Here we turn to 10 crystals with the wurtzite structure. Their density and volume per atom, as listed in the table, come from calculations with r2SCAN performed in VASP 6.6.1. Strictly speaking, the mean atomic mass is not an outcome of the calculations but a consequence of the composition given by the formula.

| crystal | density (g/cm³) | mean atomic mass (u) | volume per atom (Å³) |
|---|---|---|---|
| PbO | 8.6 | 112 | 21.47 |
| MgS | 2.1 | 28 | 22.58 |
| PbS | 6.1 | 120 | 32.42 |
| PbTe | 6.5 | 167 | 42.99 |
| PbSe | 6.6 | 143 | 36.02 |
| HfC | 10.7 | 95 | 14.72 |
| CuF | 6.1 | 41 | 11.31 |
| BBi | 8.8 | 110 | 20.63 |
| CdS | 4.7 | 72 | 25.50 |
| CuO | 6.0 | 40 | 11.10 |

Crystals with a higher mean atomic mass tend to have a larger volume per atom as well. Counter to this trend, the mean atomic mass of HfC (95 u) is higher than that of MgS (28 u), and yet the volume per atom of HfC (14.72 Å³) is smaller than that of MgS (22.58 Å³). Another departure concerns PbO, whose mean atomic mass of 112 u is higher than the 72 u of CdS. Even so, the volume per atom of PbO (21.47 Å³) is smaller than that of CdS (25.50 Å³). At the upper end of the volume per atom values stands PbTe with 42.99 Å³. The lower end is held by CuO, with 11.10 Å³. Averaged over the 4 crystals that contain lead, the volume per atom is 33.23 Å³, whereas the others average 17.64 Å³.